This table covers 8 crystals of 5 elements. For each crystal it gives the effective electron mass, effective hole mass and band gap. The values come from calculations with RPBE, run in GPAW. The crystal structures had been relaxed beforehand with a different method, PBE.

| crystal | structure | electron mass (mₑ) | hole mass (mₑ) | band gap (eV) |
|---|---|---|---|---|
| NaLiTaNbO6 | R3 | 1.427 | 2.95 | 3.2 |
| Li2Al2SiGe3O12 | P1 | 0.455 | 2.44 | 3.8 |
| HfSiGe2N4O2 | P1 | 0.448 | 3.83 | 3.0 |
| YScAlInN4 | Cm | 0.438 | 0.65 | 1.5 |
| Li2In2SiGe3O12 | P1 | 0.378 | 2.84 | 2.8 |
| CsYCdTe2Se | Cmcm | 0.371 | 0.44 | 1.7 |
| Ge8Sn4Te8SeS3 | P3m1 | 0.307 | 0.15 | 0.6 |
| Ge8Sn4Te8Se3S | P3m1 | 0.294 | 0.13 | 0.6 |

Consider the 4 crystals that contain oxygen. Their band gap has a mean of 3.2 eV. The other crystals have a mean band gap of 1.1 eV. Where the effective electron mass is larger, the band gap is usually larger too. NaLiTaNbO6 and Li2Al2SiGe3O12 go against this tendency. The effective electron mass of NaLiTaNbO6 is larger, at 1.427 mₑ against 0.455 mₑ. Yet its band gap is smaller, at 3.2 eV against 3.8 eV.